### Results for films with (11-20) faces: surface energy and band gap

The table below collects the surface energy and band gap of 18 films with (11-20) faces, all of which were calculated with PBE in Quantum ESPRESSO.

| crystal | crystal structure | film | surface energy (J/m²) | band gap (eV) |
|---|---|---|---|---|
| Na3BrCl2(11-20) | P-6m2 | 4.0 Å | 0.150 | 4.79 |
| ZnCdSe2(11-20) | P3m1 | 4.2 Å | 0.181 | 2.35 |
| InAuTe2(11-20) | R3m | 6.9 Å | 0.189 | 0.41 |
| MnFeTe2(11-20) | P-3m1 | 4.1 Å | 0.272 | 0.00 |
| MgZn4SeS4(11-20) | R3m | 5.9 Å | 0.389 | 2.60 |
| AlGa4As5(11-20) | R3m | 4.1 Å | 0.458 | 1.64 |
| Ge2SnPb(11-20) | P3m1 | 8.9 Å | 0.470 | 0.16 |
| MgBeO2(11-20) | P3m1 | 7.6 Å | 0.563 | 3.41 |
| SiGe2Pb(11-20) | R3m | 8.5 Å | 0.568 | 0.00 |
| Al4SbAs3(11-20) | R3m | 8.3 Å | 0.595 | 0.97 |
| Ga4As3P(11-20) | R3m | 6.0 Å | 0.627 | 0.39 |
| AlGa2As3(11-20) | P3m1 | 6.1 Å | 0.650 | 0.35 |
| Al2Ga3AsP4(11-20) | R3m | 5.9 Å | 0.807 | 0.51 |
| SiGeC(11-20) | P3m1 | 5.0 Å | 0.818 | 0.00 |
| Ag3Au(11-20) | R-3m | 8.8 Å | 0.887 | 0.00 |
| Ag(11-20) | hcp | 4.4 Å | 0.889 | 0.00 |
| CuPt(11-20) | WC type | 5.5 Å | 1.802 | 0.00 |
| TaWMo(11-20) | P3m1 | 11.3 Å | 2.902 | 0.00 |

Within this set, TaWMo(11-20) has the highest surface energy, at 2.902 J/m², whereas Na3BrCl2(11-20) has the lowest surface energy, at 0.150 J/m². In most cases, a crystal whose band gap is larger than that of another has the lower surface energy of the two, though some pairs depart from this pattern. The comparison between Al2Ga3AsP4(11-20) and MnFeTe2(11-20) does not fit this picture. The band gap of Al2Ga3AsP4(11-20) is 0.51 eV, larger than the 0.00 eV of MnFeTe2(11-20), but the surface energy of Al2Ga3AsP4(11-20) is higher, at 0.807 J/m² compared with 0.272 J/m².